In the table, 9 crystals of space group P-6m2 that contain selenium appear with their lattice parameter a and maximum zone-centre phonon frequency without LO shift. Each value was calculated with PBE+D3(BJ) in VASP.

| crystal | a (Å) | max. phonon at Γ, no LO shift (cm⁻¹) |
|---|---|---|
| GaTlSe2 | 3.9497 | 282.3 |
| WMo3Se8 | 3.2788 | 349.9 |
| NaGaSe2 | 3.7778 | 289.7 |
| NbBiSe4 | 3.5673 | 262.4 |
| GaInSe2 | 3.9003 | 289.0 |
| Ga2SeS | 3.6811 | 340.7 |
| W2Se3S | 3.2475 | 412.2 |
| ZrSeS | 3.5997 | 354.7 |
| WSeS | 3.2143 | 426.6 |

The largest lattice parameter a in the table belonged to GaTlSe2, at 3.9497 Å, while WSeS had the smallest lattice parameter a, at 3.2143 Å. As a rule, though not without exceptions, the crystals with the higher maximum zone-centre phonon frequency without LO shift were those with the smaller lattice parameter a.

This did not hold for NaGaSe2 and NbBiSe4. Although the maximum zone-centre phonon frequency without LO shift was higher for NaGaSe2 (289.7 cm⁻¹) than for NbBiSe4 (262.4 cm⁻¹), the lattice parameter a of NaGaSe2 (3.7778 Å) was larger than that of NbBiSe4 (3.5673 Å). Taking only the 3 crystals that contain tungsten, we obtained a mean lattice parameter a of 3.2469 Å, compared with 3.7460 Å for all others.